### Minimum direct gaps for a set of crystals that contain strontium

For 10 crystals that contain strontium, the minimum direct gaps were calculated with HSE06+D3(BJ) using VASP, and the results are collected in the following table. Relaxed structures were taken from a prior step with PBEsol. Derived from the formula alone, the mean atomic mass is not a calculated result.

```
crystal              minimum direct gap (eV)  mean atomic mass (u)
SrLi4N2 (I4_1/amd)                       2.2                  20.5
SrCaH4 (Pmc2_1)                          4.9                  22.0
SrMg2N2 (P-3m1)                          3.0                  32.8
SrF2 (fluorite)                          9.2                  41.9
Sr2HN (R-3m)                             2.8                  47.6
SrLi2CdSb2 (Pmc2_1)                      1.1                  76.2
Sr3SbN (Pm-3m)                           0.9                  79.7
Na2SrCdSb2 (Pmc2_1)                      0.9                  81.6
K2SrCdSb2 (Pmc2_1)                       1.0                  87.0
BaSrCdAs2 (P3m1)                         0.3                  97.4
```

A tendency can be seen for the mean atomic mass to be lower in crystals whose minimum direct gap is larger. SrF2 and SrLi4N2 run against this tendency: the minimum direct gap of SrF2 is larger (9.2 eV against 2.2 eV), yet its mean atomic mass is higher (41.9 u against 20.5 u). At one end of the range lies SrF2, with a minimum direct gap of 9.2 eV. At the other lies BaSrCdAs2, with 0.3 eV. Whether all of these crystals can actually be made is not shown by calculations of this kind, and some of them exist only on paper.